# Calculated mean nearest-neighbour distance and elastic constant C11 of crystals that contain titanium

We calculated the mean nearest-neighbour distance and elastic constant C11 of 8 crystals that contain titanium with PET-OMAD-S, using UPET, and the results are listed below.

| crystal | mean nearest-neighbour distance (Å) | C11 (GPa) |
|---|---|---|
| Li2TiWO6 (R3) | 1.88 | 213 |
| TiWSi2C4 (P3m1) | 1.92 | 338 |
| TiPt6Si2 (P-62m) | 2.47 | 281 |
| TiAgSi2 (P4/nmm) | 2.62 | 200 |
| Ti3Pd5 (P4/mmm) | 2.64 | 178 |
| Ti2Al5W (P4/mmm) | 2.73 | 181 |
| Ti6InPb (P-6m2) | 2.89 | 5 |
| Cs4TiSe4 (P-43m) | 2.92 | 24 |

Cs4TiSe4 comes out on top in mean nearest-neighbour distance, at 2.92 Å, while Li2TiWO6 sits at the bottom with 1.88 Å. On the whole, a larger mean nearest-neighbour distance goes with a lower elastic constant C11 in this table. Expect some exceptions. Compare TiWSi2C4 with Li2TiWO6: TiWSi2C4 has a larger mean nearest-neighbour distance (1.92 Å versus 1.88 Å), and still its elastic constant C11 of 338 GPa is higher than the 213 GPa of Li2TiWO6.